### Results on density, Young's modulus and entropy at 298 K for crystals of three elements

The following table gives calculated values for 11 crystals of three elements. The density, Young's modulus and entropy at 298 K were computed with PBEsol, and all runs were performed with VASP.

| crystal | structure | density (g/cm³) | Young's modulus (GPa) | entropy at 298 K (J/(K·mol of atoms)) |
|---|---|---|---|---|
| CsRb2Cl3 | P-3m1 | 3.66 | 27.07 | 49.0 |
| Cd3HgTe4 | P-43m | 6.34 | 37.49 | 48.8 |
| Rb3NbO8 | I-42m | 4.00 | 38.06 | 28.6 |
| CaMoO4 | I4_1/amd | 3.75 | 74.03 | 22.7 |
| Y4Se3S | Pm-3m | 5.79 | 98.54 | 35.9 |
| Mg2SnS3 | P-3m1 | 3.72 | 101.04 | 31.6 |
| ScAuSi | half-Heusler | 7.83 | 131.75 | 30.4 |
| LaSc3P4 | Pm-3m | 4.03 | 138.58 | 27.0 |
| Sc3TiN4 | Pm-3m | 4.66 | 431.35 | 14.8 |
| ZrTa2C3 | Immm | 11.80 | 528.17 | 19.6 |
| HfTi3B8 | P6/mmm | 6.45 | 590.87 | 10.4 |

Where the entropy at 298 K is higher, the Young's modulus is usually lower. One departure from the trend concerns ScAuSi and CaMoO4. With an entropy at 298 K of 30.4 J/(K·mol of atoms), ScAuSi lies above CaMoO4 at 22.7 J/(K·mol of atoms), but its Young's modulus, 131.75 GPa, is higher than that of CaMoO4, 74.03 GPa. Of the crystals in the table, CsRb2Cl3 has the highest entropy at 298 K, at 49.0 J/(K·mol of atoms), and HfTi3B8 the lowest, at 10.4 J/(K·mol of atoms).